The table gives calculated distance to the site's neighbours and change in volume per atom for 14 point defects in crystals that contain antimony. The calculations were done in VASP at the PBE level.

| crystal | crystal structure | defect | mean distance to neighbours (Å) | change in volume (%) |
|---|---|---|---|---|
| Na2BiSbO6 | R3 | Mg-doped, cell of 40 atoms | 2.32 | -2.4 |
| AlGa3Sb4 | P3m1 | As-doped, cell of 32 atoms | 2.56 | -1.4 |
| Ga3SbAs2 | I-4m2 | Zn-doped, cell of 30 atoms | 2.50 | -1.0 |
| LaZnSbO | P4/nmm | F-doped, cell of 32 atoms | 2.56 | -0.8 |
| GaAlSb2 | R3m | 25% Zn | 2.65 | -0.7 |
| Al2GaIn3Sb6 | P-4m2 | Ge-doped, cell of 24 atoms | 2.76 | -0.6 |
| Ga3SbS4 | I4/mmm | Sn-doped, cell of 32 atoms | 2.77 | -0.2 |
| Al2Ga4SbAs5 | P3m1 | Ge-doped, cell of 36 atoms | 2.46 | -0.2 |
| Al3Ga2InSb6 | P3m1 | Hg-doped, cell of 36 atoms | 2.81 | 0.4 |
| AlIn2Sb2As | Imm2 | 25% Se, −4.5% biaxial strain in the (001) plane | 2.77 | 0.6 |
| Al2GaInSb4 | Pm | Hg-doped, cell of 32 atoms | 2.81 | 0.8 |
| MnCoSb4 | P2/m | Cu-doped, cell of 24 atoms | 2.67 | 1.3 |
| GaInSbAs | R3m | 14.3% Sn | 2.76 | 2.0 |
| AlGa5Sb6 | P3m1 | Pb-doped, cell of 36 atoms | 2.95 | 2.2 |

In general, the distance to the site's neighbours and the change in volume per atom go up together, although not in every case. One case that goes against this is Hg-doped Al3Ga2InSb6 compared with GaInSbAs with 14.3% Sn. With a distance to the site's neighbours of 2.81 Å against 2.76 Å, Hg-doped Al3Ga2InSb6 has the larger distance to the site's neighbours, but its change in volume per atom of 0.4 % is smaller than the 2.0 % of GaInSbAs with 14.3% Sn.

Sn-doped Ga3SbS4 compared with Cu-doped MnCoSb4 does not follow the tendency either. With 2.77 Å against 2.67 Å, Sn-doped Ga3SbS4 has the larger distance to the site's neighbours, yet Sn-doped Ga3SbS4 has a change in volume per atom of -0.2 %, which is smaller than the 1.3 % we got for Cu-doped MnCoSb4. For the 5 crystals in the table that contain indium, the mean distance to the site's neighbours comes to 2.78 Å. For all the others it is 2.60 Å.